For 10 crystals of space group Pm-3m, the bulk modulus and mean nearest-neighbour distance were calculated with optB88-vdW using SIESTA, and the table gives the results. No calculation enters the mean atomic mass, which the formula alone fixes.

```json
[
  {"crystal": "Mg3ZnO4", "bulk modulus (GPa)": 151.6, "mean atomic mass (u)": 25.29, "mean nearest-neighbour distance (Å)": 2.137},
  {"crystal": "Zn3CdO4", "bulk modulus (GPa)": 168.5, "mean atomic mass (u)": 46.57, "mean nearest-neighbour distance (Å)": 2.223},
  {"crystal": "Y4PN3", "bulk modulus (GPa)": 129.2, "mean atomic mass (u)": 53.58, "mean nearest-neighbour distance (Å)": 2.567},
  {"crystal": "Ca3SnO", "bulk modulus (GPa)": 58.8, "mean atomic mass (u)": 50.99, "mean nearest-neighbour distance (Å)": 2.607},
  {"crystal": "S", "bulk modulus (GPa)": 80.4, "mean atomic mass (u)": 32.06, "mean nearest-neighbour distance (Å)": 2.618},
  {"crystal": "Mg4Se3S", "bulk modulus (GPa)": 63.2, "mean atomic mass (u)": 45.77, "mean nearest-neighbour distance (Å)": 2.731},
  {"crystal": "SnPb3O", "bulk modulus (GPa)": 53.1, "mean atomic mass (u)": 151.26, "mean nearest-neighbour distance (Å)": 2.776},
  {"crystal": "Te5S3", "bulk modulus (GPa)": 59.2, "mean atomic mass (u)": 91.77, "mean nearest-neighbour distance (Å)": 3.021},
  {"crystal": "Pb4Se3S", "bulk modulus (GPa)": 50.5, "mean atomic mass (u)": 137.22, "mean nearest-neighbour distance (Å)": 3.101},
  {"crystal": "Te", "bulk modulus (GPa)": 54.3, "mean atomic mass (u)": 127.60, "mean nearest-neighbour distance (Å)": 3.227}
]
```

Where the mean nearest-neighbour distance is larger, the bulk modulus is usually lower. The tendency fails for Mg4Se3S and Ca3SnO. Although Mg4Se3S has the larger mean nearest-neighbour distance, 2.731 Å against 2.607 Å, its bulk modulus of 63.2 GPa is higher than the 58.8 GPa of Ca3SnO.

The mean nearest-neighbour distance ranges from 2.137 Å for Mg3ZnO4 to 3.227 Å for Te. Y4PN3 and Ca3SnO match closely in mean nearest-neighbour distance (2.567 Å, 2.607 Å) yet not in bulk modulus (129.2 GPa, 58.8 GPa).